### Calculated maximum gap near the Fermi level and substitution energy of aluminium-doped crystals

For 15 aluminium-doped crystals, the maximum gap near the Fermi level and substitution energy given below were obtained from r2SCAN calculations carried out in GPAW.

```
crystal     crystal structure                      defect  max. gap near the Fermi level (eV)  substitution energy (eV)
C                     diamond  Al-doped, cell of 32 atoms                                3.57                     7.064
SiC                    P6_3mc  Al-doped, cell of 32 atoms                                2.45                     1.671
ZnS                  wurtzite  Al-doped, cell of 36 atoms                                2.77                     1.423
Si5SnC6                  P31m  Al-doped, cell of 36 atoms                                2.81                     1.316
Si7Ge                   I-42m  Al-doped, cell of 32 atoms                                0.53                     0.904
HfSiC2                    R3m  Al-doped, cell of 28 atoms                                1.61                     0.714
Pb5Se4S                  R-3m  Al-doped, cell of 30 atoms                                0.85                     0.694
Si5Ge7                     R3  Al-doped, cell of 24 atoms                                0.30                     0.445
SiGe3                    P3m1  Al-doped, cell of 36 atoms                                0.27                     0.434
SiGe5                    C2/m  Al-doped, cell of 24 atoms                                0.32                     0.410
Si4Ge5Sn                I-4m2  Al-doped, cell of 30 atoms                                0.36                     0.142
Sn4Se3S5                  R3m  Al-doped, cell of 24 atoms                                0.73                    -0.573
Si3Ge3N8                 Imm2  Al-doped, cell of 28 atoms                                2.69                    -0.846
CdCu2SnSe4              I-42m  Al-doped, cell of 32 atoms                                0.39                    -1.317
InN                  wurtzite  Al-doped, cell of 36 atoms                                0.22                    -2.611
```

Substitution energy and maximum gap near the Fermi level are positively correlated in this set: crystals whose substitution energy is higher mostly have a larger maximum gap near the Fermi level. One exception concerns Al-doped Si7Ge and Al-doped Si3Ge3N8. The substitution energy is higher for Al-doped Si7Ge (0.904 eV) than for Al-doped Si3Ge3N8 (-0.846 eV), whereas the maximum gap near the Fermi level is smaller for Al-doped Si7Ge (0.53 eV) than for Al-doped Si3Ge3N8 (2.69 eV). The 4 crystals that contain carbon have a mean maximum gap near the Fermi level of 2.61 eV, compared with 0.86 eV for the others. All defects considered are neutral. Their energies are given for exchange of atoms with the pure elements.